For 15 crystals of three elements, this entry gives elastic constant C13, transverse speed of sound and Young's modulus as obtained from LDA calculations in VASP 6.6.1.

| crystal | C13 (GPa) | transverse speed of sound (km/s) | Young's modulus (GPa) |
|---|---|---|---|
| Na2PdC2 (P-3m1) | 19.55 | 2.60 | 61.0 |
| CaAgAs (P6_3/mmc) | 32.76 | 2.47 | 92.2 |
| NaBiF4 (R-3m) | 33.79 | 2.15 | 72.7 |
| AlBAs2 (R3m) | 46.48 | 3.76 | 151.9 |
| CdHgS2 (P-4m2) | 61.06 | 1.64 | 47.6 |
| GaBiO3 (R3c) | 68.10 | 2.48 | 150.8 |
| NaRhO2 (R-3m) | 85.33 | 3.46 | 194.2 |
| LuGaO3 (R3c) | 104.11 | 2.85 | 190.7 |
| AlCuO2 (P6_3/mmc) | 105.10 | 4.08 | 228.8 |
| GaCuO2 (P6_3/mmc) | 121.84 | 3.21 | 178.9 |
| ScTiN2 (P4/mmm) | 122.26 | 6.29 | 480.8 |
| ScIn3O6 (R3) | 129.34 | 3.25 | 186.3 |
| GaInN2 (P-4m2) | 141.12 | 3.37 | 201.0 |
| Al2CoRu (P4/mmm) | 152.87 | 4.05 | 305.9 |
| Ga2NiRu (P4/mmm) | 160.17 | 2.95 | 231.7 |

The Young's modulus and the elastic constant C13 mostly rise together in this table. Compared with CdHgS2, CaAgAs has a higher Young's modulus, 92.2 GPa against 47.6 GPa. Even so, its elastic constant C13 of 32.76 GPa is lower than that of CdHgS2, 61.06 GPa.